This section reports calculated band gap and mean nearest-neighbour distance for 11 crystals that contain oxygen. All values come from PBEsol calculations carried out in VASP.

```
crystal,band gap (eV),mean nearest-neighbour distance (Å)
VWO5 (Pmc2_1),0.0,1.777
La2TiGaO6 (P4/mmm),0.0,2.096
Ti2NbVO8 (Cmm2),0.0,1.949
BaYMn2O5 (P4/mmm),0.0,2.099
SrAl2PbO6 (R32),0.0,1.982
TiNbWMoO8 (Pm),0.0,1.956
TaNbO4 (Pmmm),0.0,2.010
NbPbO3 (cubic perovskite),0.0,2.186
La2MgMnO6 (R-3),1.7,2.006
CsO (P6_3/mmc),1.9,2.283
ZrGe2S2O4 (P1),2.3,1.873
```

In this table the mean nearest-neighbour distance and the band gap vary without any obvious connection to one another. A near match in mean nearest-neighbour distance, 2.010 Å for TaNbO4 and 2.006 Å for La2MgMnO6, does not carry over to the band gap, which is 0.0 eV and 1.7 eV respectively. Band gaps calculated with PBEsol are usually smaller than measured ones.